We used the unnamed code with RPBE to calculate the lattice parameters a of 17 crystals of the CsCl type, and the table summarizes what came out. The column of mean atomic masses is derived from the formulas, not from the calculations.

```
crystal	a (Å)	mean atomic mass (u)
TlI	4.45	165.6
YHg	3.77	144.7
HfPd	3.36	142.5
HfCo	3.20	118.7
OsSi	2.97	109.2
LiHg	3.42	103.8
YRh	3.47	95.9
CuZn	3.00	64.5
RuAl	3.02	64.0
LiAg	3.24	57.4
TiCo	3.01	53.4
TiNi	3.04	53.3
CoAl	2.87	43.0
AlNi	2.92	42.8
ScAl	3.41	36.0
BeNi	2.63	33.9
LiF	2.61	13.0
```

At one end of the range sits TlI, whose lattice parameter a is 4.45 Å, and at the other end sits LiF, with 2.61 Å. The mean atomic mass and the lattice parameter a broadly rise together: a higher mean atomic mass usually comes with a larger lattice parameter a.

OsSi and ScAl run against this tendency. Although the mean atomic mass of OsSi is higher, 109.2 u as against 36.0 u, its lattice parameter a (2.97 Å) is smaller than that of ScAl (3.41 Å). Taken as a group, the 3 crystals that contain nickel average 2.86 Å in lattice parameter a, against 3.27 Å for all other entries.